A table of crystals that contain tungsten and their band gaps

Here are 7 crystals that contain tungsten with their band gaps. None of these numbers were measured. They come from optB88-vdW calculations run in CP2K 2026.2. These calculations start from structures that were already relaxed with rVV10. The mean atomic mass is bookkeeping. It follows from the formula of each crystal.

| crystal | mean atomic mass (u) | band gap (eV) |
|---|---|---|
| WMo3Se8 (P-6m2) | 91.95 | 0.835 |
| WMoSe4 (Pmma) | 99.28 | 0.862 |
| WMo3S8 (P-6m2) | 60.68 | 0.863 |
| W4Te7Se (Pm) | 142.29 | 0.760 |
| WMo3Te8 (P-6m2) | 124.37 | 0.713 |
| WMoTe4 (P2_1/m) | 131.70 | 0.000 |
| WMoTe4 (C2/m) | 131.70 | 0.782 |

WMo3S8 has the largest band gap in the table, at 0.863 eV. WMoTe4 (P2_1/m) has the smallest, at 0.000 eV. The band gap and the mean atomic mass tend to move in opposite directions. Where the band gap is larger, the mean atomic mass is usually lower. The tendency does not hold for W4Te7Se and WMoTe4 (P2_1/m). With 0.760 eV against 0.000 eV, W4Te7Se has the larger band gap, but with 142.29 u against 131.70 u, its mean atomic mass is higher. By band gap, WMoSe4 and WMo3S8 are almost twins, at 0.862 eV and 0.863 eV. By mean atomic mass they are not. It is 99.28 u for WMoSe4 and 60.68 u for WMo3S8. The series WMo3S8 0.863 eV, WMo3Se8 0.835 eV, WMo3Te8 0.713 eV swaps one element for the next one down its group. The band gap decreases at each step.